Below you'll find the defect formation energy, outward shift of the neighbours and maximum shift of a host atom of 9 point defects in crystals that contain ruthenium. Everything was calculated in the unnamed code at the LDA level.

| crystal | crystal structure | defect | defect formation energy (eV) | mean outward shift of neighbours (Å) | max. shift of a host atom (Å) |
|---|---|---|---|---|---|
| La7PdRuTe2 | Cm | Ru-on-La antisite (site 1 of 7), cell of 33 atoms | 1.7 | -0.39 | 0.794 |
| TaNbRu6 | C2/m | Ru vacancy (next to 1 Nb, 8 Ru and 3 Ta), cell of 31 atoms | 2.5 | -0.02 | 0.090 |
| Y2Ru2O7 | Fd-3m | O vacancy (next to 4 Y), cell of 43 atoms | 6.5 | 0.06 | 0.173 |
| NiRuSi2 | P2_1 | Si-on-Ni antisite, cell of 32 atoms | 2.9 | 0.04 | 0.213 |
| CoPd2RuSi8 | P2/m | Si vacancy (next to 2 Co, 1 Pd, 1 Ru and 6 Si), cell of 23 atoms | 2.2 | -0.01 | 0.161 |
| RuSi | P2_13 | Ru vacancy, cell of 31 atoms | 0.2 | -0.07 | 0.163 |
| Ru3OsB8 | Amm2 | B-on-Ru antisite (site 2 of 2), cell of 36 atoms | 4.3 | -0.07 | 0.122 |
| Ru3Mo | P6_3/mmc | Ru vacancy, cell of 23 atoms | 2.9 | -0.01 | 0.041 |
| EuRu4P12 | Im-3 | Ru-on-P antisite, cell of 34 atoms | 3.3 | 0.03 | 0.186 |

As far as this table goes, outward shift of the neighbours and maximum shift of a host atom look unrelated. The largest maximum shift of a host atom in the table belongs to the Ru-on-La antisite in La7PdRuTe2, at 0.794 Å, and the smallest to the Ru vacancy in Ru3Mo, at 0.041 Å. All defects are taken as neutral. Their energies refer to exchanging atoms with the pure elements.